Calculated density of states near the Fermi level, defect formation energy and maximum shift of a host atom for point defects in crystals that contain copper

Each of the 6 point defects in crystals that contain copper in the table was calculated with PBE in the unnamed code, and the columns give the density of states near the Fermi level, defect formation energy and maximum shift of a host atom that came out.

| crystal | crystal structure | defect | DOS within 0.4 eV of the Fermi level (states/eV per atom) | defect formation energy (eV) | max. shift of a host atom (Å) |
|---|---|---|---|---|---|
| Al2CuIr | Cmme | Cu-on-Ir antisite, cell of 32 atoms | 0.2 | 2.8 | 0.08 |
| CuAsS | Pnma | As interstitial, cell of 25 atoms | 0.2 | 2.0 | 0.80 |
| CaCu5 | P6/mmm | Cu vacancy (8-fold site), cell of 35 atoms | 0.4 | 1.0 | 0.05 |
| AlCu | P4/mmm | H interstitial, cell of 33 atoms | 0.3 | 1.0 | 0.30 |
| BaCuRuAs2 | I-4m2 | Ru vacancy, cell of 24 atoms | 0.7 | 0.3 | 0.07 |
| SrCaCu10 | P6/mmm | H interstitial, cell of 37 atoms | 0.4 | 0.2 | 0.07 |

The defect formation energy spans the range from 0.2 eV for the H interstitial in SrCaCu10 to 2.8 eV for the Cu-on-Ir antisite in Al2CuIr. Crystals with a higher density of states near the Fermi level tend to have a lower defect formation energy, though this is not a strict rule. An example that breaks the trend is the Ru vacancy in BaCuRuAs2, which has a higher density of states near the Fermi level than the H interstitial in SrCaCu10 (0.7 states/eV per atom and 0.4 states/eV per atom) but a defect formation energy that is higher (0.3 eV and 0.2 eV). The defect energies are for neutral defects, with atoms exchanged with the pure elements.